### A data brief on crystals of four elements: density and mean nearest-neighbour distance

Listed here are 9 crystals of four elements together with their density and mean nearest-neighbour distance. The values come from optB88-vdW calculations run in CP2K 2026.2.

```
crystal      structure  density (g/cm³)  mean nearest-neighbour distance (Å)
Ge4PbTe2Se3        R3m            5.877                                 2.83
La6AlInN2        Fm-3m            6.099                                 2.79
Zr3TaSi2Ge2         Pm            7.594                                 2.65
W3MoSi7Ge         Pmm2            8.996                                 2.61
GaInSeS            R3m            4.652                                 2.54
NbMoSe2S2           Pm            5.564                                 2.52
Na2GaInS4          I-4            2.970                                 2.46
AlGa2As2P        I-4m2            4.202                                 2.44
NaLiMg2F6         Amm2            2.967                                 2.04
```

The density ranges from 2.967 g/cm³ for NaLiMg2F6 to 8.996 g/cm³ for W3MoSi7Ge. In most cases, a crystal whose density is higher also has a larger mean nearest-neighbour distance. Compare W3MoSi7Ge with Ge4PbTe2Se3: the density is 8.996 g/cm³ for W3MoSi7Ge and 5.877 g/cm³ for Ge4PbTe2Se3, so W3MoSi7Ge has the higher density. Its mean nearest-neighbour distance, however, is smaller, 2.61 Å against 2.83 Å. Of the crystals listed, 3 contain germanium. Their mean density is 7.489 g/cm³, compared with 4.409 g/cm³ for the others.

Not all of these crystals have necessarily been made. Calculations like these cannot tell, and some exist only on paper.